# Table of effective hole mass and band gap: crystals of space group I4mm

Values: effective hole mass and band gap of 7 crystals of space group I4mm, obtained from PBE calculations run in GPAW 26.7.0. The mean atomic mass is not a calculated result but follows from the formula.

```
crystal        mean atomic mass (u)  hole mass (mₑ)  band gap (eV)
MgTi2PbO6                      42.3           0.843           2.21
TiSnPb2O6                      67.7           0.719           2.16
In4Tl4IBr4Cl3                 114.4           0.439           1.66
ScBiSeO2                       73.0           0.471           1.23
ZrTiGe2O6                      38.0           0.736           1.70
SrTi2PbO6                      48.7           0.911           2.02
LuMgAlO4                       41.5           1.196           1.30
```

Sorting by mean atomic mass gives no clear order in band gap. Of all entries, MgTi2PbO6 has the largest band gap, at 2.21 eV, while ScBiSeO2 has the smallest, at 1.23 eV. The 3 crystals that contain lead average 2.13 eV in band gap, the others 1.47 eV.